### Crystals of space group R3m: formation energy, density and effective hole mass

This section looks at 8 crystals of space group R3m. For each of them, the formation energy, density and effective hole mass were calculated with PBE, using VASP.

| crystal | formation energy (eV/atom) | density (g/cm³) | hole mass (mₑ) |
|---|---|---|---|
| Zn3Cd5SeS7 | -0.6661 | 4.542 | 0.365 |
| Al5SbAs2P2 | -0.4336 | 3.289 | 0.280 |
| YSc2In2N5 | -0.9603 | 6.224 | 0.429 |
| PbTiO3 | -2.3201 | 7.783 | 0.581 |
| Al3GaAs3P | -0.4674 | 3.686 | 0.200 |
| LiBiTe2 | -0.3949 | 5.026 | 0.375 |
| Al5Sb2As3 | -0.3208 | 3.830 | 0.204 |
| Ga5As3P2 | -0.3664 | 4.681 | 0.102 |

The formation energy and the effective hole mass tend to move in opposite directions, so a higher formation energy usually comes with a smaller effective hole mass. An exception is LiBiTe2: its formation energy is higher than that of Al3GaAs3P (-0.3949 eV/atom against -0.4674 eV/atom), yet its effective hole mass is larger (0.375 mₑ against 0.200 mₑ).

Taking only the 4 crystals that contain arsenic, the mean effective hole mass comes out as 0.197 mₑ, compared with 0.438 mₑ for the remaining ones. PbTiO3 has the largest effective hole mass in the table (0.581 mₑ), while the smallest effective hole mass belongs to Ga5As3P2 (0.102 mₑ).